# Calculated minimum direct gap and electron affinity of films that contain oxygen

What follows are 12 films that contain oxygen with their minimum direct gap and electron affinity. Every value comes from our own PBE0@PBE calculations in GPAW 26.7.0. We did not relax the structures again here. They come from an earlier relaxation with PBE.

| crystal | crystal structure | film | minimum direct gap (eV) | electron affinity (eV) |
|---|---|---|---|---|
| LaLuO3(11-20) | P3m1 | 5.6 Å | 5.172 | 0.96 |
| Al2O3(100) | C2/m | 17.4 Å | 6.997 | 1.83 |
| AlPO4(100) | I-4 | 5.1 Å | 8.260 | 1.92 |
| MgO(110) | rock salt | 10.5 Å | 4.348 | 2.04 |
| ZrO2(100) | Pca2_1 | 10.6 Å | 6.392 | 2.31 |
| LiTaO3(11-20) | R3c | 7.8 Å | 5.575 | 3.01 |
| HfSnO4(010) | P2_1/m | 7.0 Å | 5.325 | 3.64 |
| NaAuO2(100) | C2/m | 8.9 Å | 3.832 | 3.83 |
| SiO2(100) | P4_12_12 | 10.2 Å | 4.923 | 3.95 |
| Mg3Zn2O5(001) | Immm | 15.1 Å | 3.622 | 3.95 |
| Ga2O3(100) | C2/m | 18.2 Å | 4.409 | 4.38 |
| GeSnO4(100) | Cmmm | 9.8 Å | 2.665 | 6.84 |

On the whole, the minimum direct gap goes down as the electron affinity goes up. Expect some exceptions. For ZrO2(100) and LaLuO3(11-20) the rule breaks down. The electron affinity is 2.31 eV for ZrO2(100) and 0.96 eV for LaLuO3(11-20), while the minimum direct gap is 6.392 eV for ZrO2(100) and 5.172 eV for LaLuO3(11-20), so the minimum direct gap of ZrO2(100) is larger. We see the same kind of break with HfSnO4(010) and MgO(110) too. For electron affinity, HfSnO4(010) has 3.64 eV and MgO(110) has 2.04 eV, so the electron affinity of HfSnO4(010) is larger. For minimum direct gap, however, HfSnO4(010) has 5.325 eV and MgO(110) has 4.348 eV, which means the minimum direct gap of HfSnO4(010) is larger.